**Computed values: band gaps of crystals of space group R3m**

In this example, CP2K 2026.2 and PBEsol were used to calculate the band gaps for 8 crystals of space group R3m, and the results are collected in the table below. One detail to keep in mind is that the crystal structures were relaxed with r2SCAN before these calculations were made. Unlike the other columns, the mean atomic mass comes from the formula alone, not from the calculations.

```
crystal      mean atomic mass (u)  band gap (eV)
Al5B2N7                     18.18           2.91
Al5B2P7                     26.67           1.03
AlGa2In2P5                  55.09           0.67
Al5B2As7                    48.64           0.41
NaAsIN                      59.70           0.21
AlGa4Sb2As3                 77.42           0.00
HfWSiC                     100.61           0.00
Al3Ga2Sb4P                  73.84           0.00
```

Here is a series in which only one element moves down its group: Al5B2N7 2.91 eV, Al5B2P7 1.03 eV, Al5B2As7 0.41 eV. The band gap drops with each step. Next, compare band gap and mean atomic mass. In this table, a larger band gap usually goes along with a lower mean atomic mass. Exceptions do occur, such as AlGa2In2P5 compared with Al5B2As7. With 0.67 eV against 0.41 eV, AlGa2In2P5 has the larger band gap, but its mean atomic mass (55.09 u) is higher than that of Al5B2As7 (48.64 u). Of the crystals listed, 3 contain boron. Their mean band gap is 1.45 eV, while the others have a mean of 0.18 eV.

With PBEsol, calculated band gaps usually come out smaller than measured ones. Whether all of these crystals can be made is not something these calculations show. Some of them exist only on paper.